This table covers 7 crystals that contain arsenic. For each crystal it gives the entropy at 298 K, minimum optical phonon frequency and heat capacity at 300 K. The values come from calculations with PBEsol in VASP.

\begin{tabular}{lrrrr}
\hline
crystal & structure & entropy at 298 K (J/(K·mol of atoms)) & min. optical phonon at Γ (cm⁻¹) & isobaric heat capacity at 300 K (J/(K·mol of atoms)) \\
\hline
InBAsN & R3m & 19.97 & 104.0 & 18.69 \\
Al2BAsP2 & I-4m2 & 20.64 & 91.5 & 20.14 \\
CaBe2As2 & P-3m1 & 24.21 & 84.1 & 21.62 \\
Cu3AsSe4 & P-43m & 38.62 & 63.0 & 24.23 \\
AlGa2InAs4 & P-42m & 33.53 & 57.6 & 23.19 \\
CaNi2As2 & I4/mmm & 34.57 & 42.5 & 24.64 \\
K4CdAs2 & R-3m & 46.61 & 37.3 & 25.07 \\
\hline
\end{tabular}

Crystals with a higher heat capacity at 300 K mostly have a lower minimum optical phonon frequency. An exception is Cu3AsSe4. Its heat capacity at 300 K of 24.23 J/(K·mol of atoms) is higher than the 23.19 J/(K·mol of atoms) of AlGa2InAs4. Its minimum optical phonon frequency of 63.0 cm⁻¹ is higher than the 57.6 cm⁻¹ of AlGa2InAs4.